Table of effective electron mass, formation energy, elastic constant C33 and volume per atom for crystals of space group P-6m2

This entry covers 6 crystals of space group P-6m2. Their effective electron mass, formation energy, elastic constant C33 and volume per atom were calculated with r2SCAN, using VASP.

| crystal | electron mass (mₑ) | formation energy (eV/atom) | C33 (GPa) | volume per atom (Å³) |
|---|---|---|---|---|
| Ga2CuAgO4 | 0.45 | −1.4941 | 485.48 | 11.50 |
| CuAgBi2O4 | 0.43 | −0.8555 | 204.38 | 17.85 |
| Sc2CuAgO4 | 0.85 | −2.5763 | 372.23 | 13.35 |
| KPb2PCl2 | 0.57 | −1.0745 | 67.41 | 28.95 |
| Y2CuAgO4 | 0.84 | −2.5890 | 278.35 | 15.92 |
| Al2CuAgO4 | 0.78 | −2.2848 | 549.47 | 10.45 |

The elastic constant C33 ranges from 67.41 GPa for KPb2PCl2 to 549.47 GPa for Al2CuAgO4. Ranking the table by elastic constant C33 gives the sequence by volume per atom turned around, with no crystal out of place.